Using VASP 6.6.1 with PBEsol, we computed the electronic permittivity, static permittivity and density of 17 crystals of space group I-42d. The table gives the values.

| crystal | electronic relative permittivity | static relative permittivity | density (g/cm³) |
|---|---|---|---|
| Mg2SiO4 | 2.8 | 9.4 | 3.04 |
| CaCN2 | 2.8 | 6.2 | 1.75 |
| MgCN2 | 2.9 | 5.8 | 1.93 |
| LiBO2 | 3.0 | 7.7 | 2.88 |
| ZnCN2 | 3.7 | 6.8 | 3.36 |
| LiAlS2 | 4.4 | 6.8 | 2.08 |
| Mg2SeS | 4.4 | 7.0 | 2.73 |
| Si2GeN4 | 5.1 | 10.2 | 4.32 |
| MgHfN2 | 5.8 | 9.9 | 6.89 |
| NaAlTe2 | 6.0 | 9.2 | 3.84 |
| LiInSe2 | 6.0 | 9.0 | 4.49 |
| HfSi2N4 | 6.5 | 22.3 | 6.70 |
| SiSe2 | 6.8 | 9.2 | 4.05 |
| MgCdTe2 | 6.9 | 9.5 | 4.81 |
| Hf2GeN4 | 7.7 | 30.2 | 9.23 |
| CaLa2S4 | 7.8 | 19.9 | 4.72 |
| B2PN | 7.9 | 9.1 | 3.25 |

In most cases, the crystals with the higher static permittivity also showed the higher density. Mg2SiO4 and LiInSe2 went against the tendency. The static permittivity was higher for Mg2SiO4 (9.4) than for LiInSe2 (9.0), while the density of Mg2SiO4 (3.04 g/cm³) was lower than that of LiInSe2 (4.49 g/cm³). We saw the same kind of deviation for LiBO2 and ZnCN2. Here LiBO2 showed the higher static permittivity (7.7, compared with 6.8 for ZnCN2), but the density computed for LiBO2, 2.88 g/cm³, was lower than the 3.36 g/cm³ computed for ZnCN2. Taking only the 3 crystals that contain hafnium gave a mean density of 7.61 g/cm³. The other crystals averaged 3.38 g/cm³.